Collected here are 8 films that contain indium together with their band gap and mean nearest-neighbour distance, as calculated in GPAW 26.7.0 with PBE.

```
crystal,crystal structure,film,band gap (eV),mean nearest-neighbour distance (Å)
Li3GaIn(11-20),R3m,6.9 Å,0.000,2.754
Zn3InCd2(11-20),–,"9 Å, In at the surface",0.000,2.736
In2SbP(11-20),R-3m,4.0 Å,0.000,2.635
Al2In3As4P(010),Cm,4.2 Å,1.761,2.458
Al3InP4(11-20),P3m1,5.9 Å,1.246,2.373
AlInS3(11-20),R3c,9.5 Å,1.354,2.347
GaInS3(010),Cm,7.7 Å,1.915,2.301
Cs2ScInF6(110),Fm-3m,6.7 Å,4.221,2.256
```

At 2.754 Å, the mean nearest-neighbour distance of Li3GaIn(11-20) is the largest in the table. At the other end stands Cs2ScInF6(110), whose mean nearest-neighbour distance of 2.256 Å is the smallest. On the whole, the mean nearest-neighbour distance is smaller where the band gap is larger, although the rule is not strict. One exception is Al2In3As4P(010), which has a larger band gap than Al3InP4(11-20) (1.761 eV against 1.246 eV) but a larger mean nearest-neighbour distance (2.458 Å against 2.373 Å).